Degree of spin polarisation near the Fermi level and net spin moment per atom computed for crystals of space group Pm

This table contains calculated values of degree of spin polarisation near the Fermi level and net spin moment per atom for 8 crystals of space group Pm. The calculations used PBE and were carried out in VASP 6.6.1.

| crystal | degree of spin polarisation (%) | net moment per atom (μB) |
|---|---|---|
| Ce2Br3Cl3 | 100 | 0.250 |
| Zn2CdCuO4 | 94 | 0.126 |
| CoAg2Sn | 59 | 0.362 |
| Hf2Ta3MnSb2 | 15 | 0.115 |
| MnCoSb2As2 | 35 | 0.339 |
| HfV2WSi4 | 3 | 0.079 |
| Co2Ni2PtSi3 | 17 | 0.155 |
| Co2PdRuGe4 | 16 | 0.126 |

The largest value of net spin moment per atom is found for CoAg2Sn, the smallest for HfV2WSi4. The two values are 0.362 μB and 0.079 μB. The data show a tendency for a higher degree of spin polarisation near the Fermi level to go with a larger net spin moment per atom.

Ce2Br3Cl3 and CoAg2Sn deviate from this tendency. Ce2Br3Cl3 has the higher degree of spin polarisation near the Fermi level of the two (100 % against 59 %), yet its net spin moment per atom is smaller than that of CoAg2Sn (0.250 μB against 0.362 μB). Averaged over the 4 crystals that contain cobalt, the net spin moment per atom is 0.245 μB. Averaged over the rest, it is 0.143 μB.